Here we turn to 10 crystals of space group P-3m1. Their effective electron mass and formation energy, as calculated with PBEsol in GPAW 26.7.0, are listed in the table that follows.

| crystal | electron mass (mₑ) | formation energy (eV/atom) |
|---|---|---|
| Rb4PdPtC4 | 0.35 | 0.0321 |
| K4PdPtC4 | 0.31 | 0.0137 |
| Sr2GeTe3 | 0.20 | −1.1265 |
| CsAgCl2 | 0.34 | −1.1379 |
| RbAgCl2 | 0.35 | −1.1429 |
| KAgCl2 | 0.37 | −1.1643 |
| Rb2CuSbCl6 | 0.61 | −1.2639 |
| Cs5RbI6 | 0.34 | −1.7084 |
| Ba3Hf2SnO9 | 0.70 | −3.0539 |
| Ba2CaF6 | 0.50 | −3.8461 |

The table suggests that the formation energy generally runs against the effective electron mass: crystals whose effective electron mass is larger mostly have a formation energy that is lower. Looking closely, Rb4PdPtC4 and Sr2GeTe3 do not fit the pattern. The effective electron mass is 0.35 mₑ for Rb4PdPtC4 and 0.20 mₑ for Sr2GeTe3, while the formation energy is 0.0321 eV/atom for Rb4PdPtC4 and −1.1265 eV/atom for Sr2GeTe3, so the formation energy of Rb4PdPtC4 is higher. Consider KAgCl2 0.37 mₑ, RbAgCl2 0.35 mₑ, CsAgCl2 0.34 mₑ. Here one element moves down its group of the periodic table, and the effective electron mass drops steadily from one member to the next.